## Formation energy, minimum direct gap and density of crystals that contain oxygen

Below are 10 crystals that contain oxygen with their formation energy, minimum direct gap and density. The values come from calculations with PBEsol, run in the unnamed code.

```
crystal              formation energy (eV/atom)  minimum direct gap (eV)  density (g/cm³)
Ce3HfO8 (P4/mmm)                         −3.464                      2.0              8.1
Al2O3 (Pbcn)                             −3.013                      5.5              4.0
TaAlO4 (Pnc2)                            −2.963                      3.9              7.5
KNaTa2O6 (P4/mmm)                        −2.710                      2.4              6.9
Mg3ZrHf2O9 (P4/mmm)                      −2.597                      1.1              5.5
HfTiGe2O8 (C222)                         −2.463                      3.0              5.9
NbInO4 (I-4m2)                           −2.232                      2.4              5.4
WMoO6 (P2_1)                             −2.090                      1.3              5.7
NbGaPb2O6 (Amm2)                         −1.915                      2.1              8.8
Ga2O3 (Pbcn)                             −1.876                      2.6              6.6
```

The minimum direct gap ranges from 1.1 eV for Mg3ZrHf2O9 to 5.5 eV for Al2O3. Knowing the minimum direct gap does not help to predict the formation energy in this set.